The following table gives the calculated defect formation energy, outward shift of the neighbours and density of states near the Fermi level of 12 point defects in crystals that contain cobalt. The calculations were carried out with PBE in VASP 6.6.1.

```
crystal,crystal structure,defect,defect formation energy (eV),mean outward shift of neighbours (Å),DOS within 0.4 eV of the Fermi level (states/eV per atom)
CoNi2Si6,P-3m1,"Si-on-Co antisite, cell of 36 atoms",3.77,0.121,0.301
CoNiSi4,R-3m,"Co vacancy, cell of 23 atoms",2.93,-0.050,0.269
TiCoSi,P-62m,"Co vacancy, cell of 26 atoms",2.45,0.004,0.748
YCo3B2,P6/mmm,"Co-on-B antisite, cell of 36 atoms",2.23,0.209,0.697
YGa5Co,P4/mmm,"Co vacancy, cell of 27 atoms",1.67,-0.051,0.402
Zr4CoAu,I422,"Zr-on-Co antisite, cell of 24 atoms",1.38,0.132,1.303
CoAuAs2,P-3m1,"Au-on-Co antisite, cell of 36 atoms",1.27,0.165,0.633
Al5Co,P2/m,"Al-on-Co antisite, +2% biaxial strain in the (001) plane, cell of 24 atoms",1.00,0.096,0.414
CoNiB2,Amm2,"B vacancy (site 2 of 2), cell of 23 atoms",0.58,-0.027,0.517
CoNi3Si8,Pmmm,"Co-on-Si antisite (next to 4 Ni), cell of 24 atoms",0.48,0.159,0.388
Co3NiSi8,Pm-3m,"Ni-on-Co antisite, cell of 24 atoms",0.20,0.027,0.231
CoRh,R-3m,"Co-on-Rh antisite, cell of 32 atoms",-0.16,-0.033,1.408
```

The highest defect formation energy in the table is found for the Si-on-Co antisite in CoNi2Si6 (3.77 eV), and the lowest defect formation energy for the Co-on-Rh antisite in CoRh (-0.16 eV). The values of the density of states near the Fermi level are scattered without apparent order when they are set against the defect formation energy.

The defect energies refer to neutral defects, with atoms exchanged with the pure elements.